## Calculated maximum shift of a host atom and outward shift of the neighbours for tungsten vacancies

The table below lists the maximum shift of a host atom and outward shift of the neighbours of 7 tungsten vacancies, calculated with GFN1-xTB in tblite.

```
crystal   crystal structure                                                     defect  max. shift of a host atom (Å)  mean outward shift of neighbours (Å)
NbW3S8                 Pmm2                  W vacancy (site 2 of 3), cell of 23 atoms                          0.250                                 0.021
WSeS                     Pm                  W vacancy (site 2 of 4), cell of 23 atoms                          0.399                                −0.013
W3TeS5                    –  W vacancy (next to 5 S and 1 Te), sheet, cell of 26 atoms                          0.562                                −0.092
W2MoSeS5                  –  W vacancy (next to 5 S and 1 Se), sheet, cell of 26 atoms                          0.098                                 0.010
W2SeS3                 P3m1                  W vacancy (next to 6 S), cell of 23 atoms                          0.104                                 0.024
W3MoS8                 Pmm2                  W vacancy (site 3 of 3), cell of 23 atoms                          0.111                                 0.019
W4Se3S5                  Pm                  W vacancy (site 2 of 4), cell of 23 atoms                          0.499                                −0.027
```

On the whole, the maximum shift of a host atom tends to be smaller where the outward shift of the neighbours is larger. This does not hold for the W vacancy in NbW3S8 and the W vacancy in W2MoSeS5. Although the W vacancy in NbW3S8 has a larger outward shift of the neighbours, 0.021 Å against 0.010 Å, its maximum shift of a host atom of 0.250 Å is larger than the 0.098 Å of the W vacancy in W2MoSeS5. The W vacancy in W3TeS5 has the largest maximum shift of a host atom in the table, 0.562 Å, and the W vacancy in W2MoSeS5 the smallest, 0.098 Å.